This entry holds the density of states near the Fermi level and defect formation energy of 13 point defects in crystals that contain molybdenum, as calculated with LDA in GPAW 26.7.0.

| crystal | crystal structure | defect | DOS within 0.4 eV of the Fermi level (states/eV per atom) | defect formation energy (eV) |
|---|---|---|---|---|
| W2MoSi5Ge | Fmm2 | Ge-on-W antisite, cell of 27 atoms | 0.247 | 4.905 |
| TaWMo3P5 | P3m1 | Mo-on-P antisite (site 4 of 5), cell of 30 atoms | 0.412 | 4.806 |
| WMoSi3Ge | P4mm | Si-on-W antisite, cell of 24 atoms | 0.284 | 4.589 |
| Mo3Si | Pm-3n | Si vacancy, cell of 31 atoms | 0.475 | 3.771 |
| NbW2MoSi8 | P2/m | Si vacancy (next to 2 Nb, 5 Si and 3 W), cell of 23 atoms | 0.396 | 3.321 |
| ZrHfMoN3 | P3m1 | Hf vacancy (site 1 of 2), cell of 47 atoms | 0.372 | 2.493 |
| Mo3Ge | Pm-3n | Ge vacancy, cell of 31 atoms | 0.494 | 2.259 |
| ReMoS4 | – | S vacancy (next to 2 Mo and 1 Re), sheet, cell of 35 atoms | 0.333 | 1.516 |
| WMoN2 | P3m1 | Mo vacancy (site 1 of 2), cell of 31 atoms | 0.351 | 1.220 |
| TiAlMoC | P-6m2 | Al-on-Mo antisite, cell of 32 atoms | 0.461 | 1.203 |
| TaWMoP3 | P3m1 | O interstitial, cell of 25 atoms | 0.400 | 1.023 |
| WMoB4 | R3m | B vacancy (site 3 of 4), cell of 23 atoms | 0.282 | 0.474 |
| WMo3N4 | P-3m1 | W-on-Mo antisite (site 1 of 2), cell of 32 atoms | 0.404 | 0.181 |

The Ge-on-W antisite in W2MoSi5Ge has the highest defect formation energy here, at 4.905 eV, and the W-on-Mo antisite in WMo3N4 the lowest, at 0.181 eV. Sorting by defect formation energy does not bring the densities of states near the Fermi level into any recognisable order. Among the 4 crystals that contain silicon, the mean defect formation energy is 4.147 eV, compared with 1.686 eV for the remaining ones.

For the defect energies, the defects are neutral and the pure elements serve as the source and sink of atoms.